# Calculated density and mean nearest-neighbour distance of crystals of two elements

For 10 crystals of two elements, the density and mean nearest-neighbour distance come from calculations with MACE-MPA-0 in MACE 0.3.16. The table collects them.

```
crystal    structure  density (g/cm³)  mean nearest-neighbour distance (Å)
Re2W           P-3m1           19.714                                 2.77
Mo4N3         I4/mmm            9.007                                 2.14
MoAs2           C2/m            7.940                                 2.57
Zn3Ga           Immm            6.759                                 2.63
AlCo2    cubic Laves            6.671                                 2.47
GeSe             R3m            5.353                                 2.69
AgP3      Cu3Au type            5.165                                 2.84
BeTe     zinc blende            4.894                                 2.47
SiGe2         Pmn2_1            4.317                                 2.42
MgAl            P2/m            2.170                                 2.90
```

MgAl has the largest mean nearest-neighbour distance in the table, 2.90 Å. Mo4N3 has the smallest, 2.14 Å. Here the density and the mean nearest-neighbour distance seem unrelated. Neither tracks the other in a clear way.